Using VASP 6.6.1 with r2SCAN, we obtained the net spin moment per atom and band gap on the k-point mesh of 9 crystals that contain antimony, listed in the table below. The crystal structures had been relaxed with PBE+U before these calculations. A gap below 0.1 eV counts as zero.

```
crystal             net moment per atom (μB)  gap on the k-point mesh (eV)
LiCoSbO4 (Imma)                         0.00                           1.3
LiCr2SbO6 (Cmm2)                        0.40                           0.0
Sr2CoSbO6 (C2/m)                        0.00                           0.8
V2SbO6 (P4_2nm)                         0.33                           0.0
Cr2SbO6 (P4_2/mnm)                      0.56                           0.0
CrCoSbO6 (P4_2nm)                       0.22                           0.0
FeSb2F12 (I-42d)                        0.27                           0.9
NaCrSbO4 (P4_322)                       0.00                           0.3
Mn2Ga2Sb2O9 (Pbam)                      0.00                           1.0
```

Among the 4 crystals that contain chromium, the band gap on the k-point mesh averages 0.1 eV. Outside this group the average is 0.8 eV. The table shows a tendency for the band gap on the k-point mesh to drop as the net spin moment per atom rises. FeSb2F12 and NaCrSbO4 go against this tendency. FeSb2F12 has the larger net spin moment per atom (0.27 μB against 0.00 μB), yet its band gap on the k-point mesh, 0.9 eV, is larger than that of NaCrSbO4, 0.3 eV.

Whether each of these crystals can actually be made is not settled by such calculations, and some are known only on paper.